The table lists 6 point defects in crystals that contain strontium. For each, the maximum gap near the Fermi level and maximum atomic spin moment come from AM05 calculations run in SIESTA. The structures used here were relaxed beforehand with PBEsol.

```
crystal     crystal structure                                          defect  max. gap near the Fermi level (eV)  max. spin moment of an atom (μB)
SrTiO3                 P4/mmm  16.7% N, +1% biaxial strain in the (001) plane                                 0.7                              0.55
BaSrTi2O6                 R3m      Ti vacancy (site 1 of 2), cell of 29 atoms                                 1.3                              0.60
Ba2SrTi3O9               P4mm       O vacancy (site 4 of 6), cell of 29 atoms                                 1.8                              0.01
SrAs2O6                 P-31m                      Sn-doped, cell of 27 atoms                                 3.3                              0.09
SrO                 rock salt                       K-doped, cell of 32 atoms                                 3.4                              0.10
SrF2                     Pnma                       O-doped, cell of 24 atoms                                 5.4                              0.86
```

The maximum atomic spin moment is largest for O-doped SrF2 (0.86 μB) and smallest for the O vacancy in Ba2SrTi3O9 (0.01 μB). Sorting by maximum atomic spin moment does not sort the maximum gap near the Fermi level in any recognizable way.